We consider 9 sulfur-doped crystals. For each of them, distance to the site's neighbours and change in volume per atom were calculated with CHGNet 0.3.0+D3(BJ), using the chgnet package.

```
crystal,crystal structure,defect,mean distance to neighbours (Å),change in volume (%)
Sc2Al2InN5,C2/m,"S-doped, cell of 30 atoms",2.46,4.930
Si3N4,P31c,"S-doped, cell of 28 atoms",2.08,4.130
SrHfSb2Te2,Pmm2,"S-doped, −0.75% biaxial strain in the (100) plane, cell of 24 atoms",3.34,0.862
BaClF,P4/nmm,"S-doped, cell of 24 atoms",3.30,-0.344
Hg3AsSe4I,P6_3mc,"S-doped, cell of 36 atoms",2.49,-0.410
Al5GaSb2P4,Cm,"S-doped, cell of 24 atoms",2.36,-0.633
GaIn3Se4,P3m1,"S-doped, cell of 32 atoms",2.54,-0.815
ScCl3,R-3,"S-doped, +1.5% biaxial strain in the (0001) plane, cell of 32 atoms",2.39,-0.893
LiI,wurtzite,"S-doped, cell of 36 atoms",2.29,-1.271
```

Does the change in volume per atom follow the distance to the site's neighbours? For these crystals, no clear pattern emerges. For S-doped Sc2Al2InN5 and S-doped Hg3AsSe4I, the distance to the site's neighbours is almost the same, at 2.46 Å and 2.49 Å. The change in volume per atom is clearly different. It is 4.930 % for S-doped Sc2Al2InN5 and −0.410 % for S-doped Hg3AsSe4I. The distance to the site's neighbours ranges from 2.08 Å for S-doped Si3N4 to 3.34 Å for S-doped SrHfSb2Te2. So S-doped SrHfSb2Te2 has the largest value, and S-doped Si3N4 has the smallest.